## A comparison of bulk modulus, shear modulus, elastic constant C11 and mean nearest-neighbour distance among crystals of space group R-3m

For each of 17 crystals of space group R-3m, we calculated the bulk modulus, shear modulus, elastic constant C11 and mean nearest-neighbour distance with PET-MAD-S 1.6, using UPET.

| crystal | bulk modulus (GPa) | shear modulus (GPa) | C11 (GPa) | mean nearest-neighbour distance (Å) |
|---|---|---|---|---|
| Ta3NbC4 | 244 | 135 | 417.3 | 2.23 |
| Al4GaN5 | 242 | 189 | 555.7 | 2.03 |
| Ti2Ta3V2C7 | 235 | 160 | 442.2 | 2.16 |
| Sc6InN7 | 198 | 150 | 414.4 | 2.25 |
| Ga2CS | 148 | 83 | 286.2 | 2.28 |
| YHfC2 | 145 | 106 | 279.0 | 2.39 |
| HfTiH4 | 127 | 27 | 180.0 | 1.95 |
| BaCdF4 | 76 | 13 | 84.6 | 2.38 |
| LuYSe2F2 | 73 | 35 | 136.8 | 2.56 |
| YHf2 | 61 | 43 | 125.4 | 3.15 |
| Mg4AlIn3 | 50 | 22 | 71.7 | 3.04 |
| HgPbTe2 | 44 | 5 | 56.5 | 3.14 |
| BaSr4Al9 | 44 | 33 | 87.4 | 2.98 |
| Mg4GaBi | 43 | 27 | 80.9 | 2.77 |
| MoSn3S8 | 41 | 25 | 68.9 | 2.50 |
| BaSrI2F2 | 16 | 6 | 41.6 | 2.97 |
| Cs2Rb2PCl | 11 | 6 | 20.3 | 3.44 |

Where the elastic constant C11 is higher, the bulk modulus is usually higher too. The rule does not hold for every pair. Although YHf2 has the higher elastic constant C11 (125.4 GPa, compared with 84.6 GPa for BaCdF4), its bulk modulus of 61 GPa is lower than the 76 GPa of BaCdF4.